## Point defects in crystals that contain iron and their computed density of states near the Fermi level, change in volume per atom and maximum atomic spin moment

For 8 point defects in crystals that contain iron, the following table gives the density of states near the Fermi level, change in volume per atom and maximum atomic spin moment. These values come from calculations with PBE, carried out in VASP 6.6.1.

| crystal | crystal structure | defect | DOS within 0.4 eV of the Fermi level (states/eV per atom) | change in volume (%) | max. spin moment of an atom (μB) |
|---|---|---|---|---|---|
| Fe3Re | P6_3/mmc | 25% Ti | 1.2 | 0.941 | 0.61 |
| FeB4 | Pnnm | 12.5% P | 0.4 | 15.589 | 0.66 |
| FeNiPdPt | Pmmm | 25% Ge | 1.0 | 1.835 | 3.18 |
| FeNiB | Amm2 | Pt-doped, cell of 24 atoms | 0.8 | 2.841 | 2.05 |
| Fe3CoNi2 | P4/mmm | 16.7% Ru, +1% biaxial strain in the (001) plane | 1.2 | 1.307 | 2.65 |
| FeCo3Ni3Pt | P4mm | 8.33% Cu, −1.5% biaxial strain in the (001) plane | 1.1 | 0.198 | 2.75 |
| Fe3Co2Ni | P-3m1 | Cu-doped, cell of 36 atoms | 1.0 | 0.204 | 2.76 |
| MgFeB4 | P6/mmm | In-doped, cell of 24 atoms | 0.4 | 3.551 | 2.28 |

The change in volume per atom ranges from 0.198 % for FeCo3Ni3Pt with 8.33% Cu up to 15.589 % for FeB4 with 12.5% P, so these two crystals mark the smallest and the largest change in volume per atom in the table. A general trend links the two properties, in that a larger change in volume per atom usually comes with a lower density of states near the Fermi level. A counterexample is provided by Fe3CoNi2 with 16.7% Ru, whose change in volume per atom of 1.307 % is larger than the 0.204 % of Cu-doped Fe3Co2Ni, while its density of states near the Fermi level (1.2 states/eV per atom) is nevertheless higher than the 1.0 states/eV per atom of Cu-doped Fe3Co2Ni. The 3 crystals that contain boron have a mean change in volume per atom of 7.327 %, compared with 0.897 % for the remaining ones.